Below, 10 crystals that contain lithium with their volume per atom and formation energy, each value calculated at the SevenNet-l3i5 level in SevenNet.

| crystal | structure | volume per atom (Å³) | formation energy (eV/atom) |
|---|---|---|---|
| Li2HfF6 | P-31m | 11.39 | −3.5239 |
| LiMn4CuS8 | F-43m | 16.61 | −0.6494 |
| Li4Ta3NbGe4O20 | Pm | 12.67 | −2.2872 |
| Li2La | cubic Laves | 26.24 | 0.0818 |
| LiLaTa2O6 | P4/mmm | 13.15 | −2.7110 |
| Li4AlGa3O8 | P1 | 11.04 | −2.2092 |
| Li3P | P6_3/mmc | 14.73 | −0.7065 |
| Li4SnS3O | Cmc2_1 | 17.73 | −1.2101 |
| Li2Nb2PbO7 | I4/mmm | 12.40 | −2.2440 |
| Li2Al3AuO6 | C2/m | 10.54 | −2.3481 |

Crystals with a higher formation energy tend to have a larger volume per atom as well, though not without exceptions. The tendency breaks for Li4AlGa3O8 and LiLaTa2O6. Although the formation energy of Li4AlGa3O8 (−2.2092 eV/atom) is higher than that of LiLaTa2O6 (−2.7110 eV/atom), the volume per atom of Li4AlGa3O8 (11.04 Å³) is smaller than that of LiLaTa2O6 (13.15 Å³). The 6 crystals that contain oxygen have a mean formation energy of −2.1683 eV/atom, the rest a mean of −1.1995 eV/atom. The highest formation energy in the table belongs to Li2La (0.0818 eV/atom), the lowest to Li2HfF6 (−3.5239 eV/atom).